Consider the following 14 crystals that contain tellurium. Their density and mean nearest-neighbour distance were calculated using VASP 6.6.1 at the PBE+D3 level, and the results are given in the table. The mean atomic mass column is obtained from the formula alone, not from the computed results.

\begin{tabular}{lrrr}
\hline
crystal & mean atomic mass (u) & density (g/cm³) & mean nearest-neighbour distance (Å) \\
\hline
Zn2TeS (P-4m2) & 72.6 & 5.078 & 2.441 \\
Al4TeSeS2 (P3m1) & 47.3 & 3.151 & 2.446 \\
Ga2TeSe (P-6m2) & 86.5 & 5.148 & 2.517 \\
ZnHgTeSe (Pmm2) & 118.1 & 6.838 & 2.581 \\
Ga2In2TeSe3 (P3m1) & 91.7 & 5.262 & 2.612 \\
Ga3InTe4 (P3m1) & 104.3 & 5.346 & 2.634 \\
Al3Te4 (Fd-3m) & 84.5 & 4.995 & 2.707 \\
In4Te2SeS (P3m1) & 103.2 & 5.292 & 2.729 \\
GaIn3Te4 (P3m1) & 115.6 & 5.493 & 2.767 \\
ZnCd2Hg2Te5 (Imm2) & 132.9 & 6.570 & 2.779 \\
MgTe (wurtzite) & 76.0 & 3.800 & 2.782 \\
CdTe (wurtzite) & 120.0 & 5.712 & 2.829 \\
BiSbTe3 (R3m) & 142.7 & 7.085 & 3.079 \\
InTe (rock salt) & 121.2 & 6.649 & 3.117 \\
\hline
\end{tabular}

Crystals with a higher mean atomic mass tend, on the whole, to have a larger mean nearest-neighbour distance as well. Compare ZnHgTeSe with MgTe. The mean atomic mass of ZnHgTeSe is higher (118.1 u against 76.0 u), while its mean nearest-neighbour distance is smaller (2.581 Å against 2.782 Å). Of all the crystals listed, InTe has the largest mean nearest-neighbour distance (3.117 Å) and Zn2TeS the smallest (2.441 Å).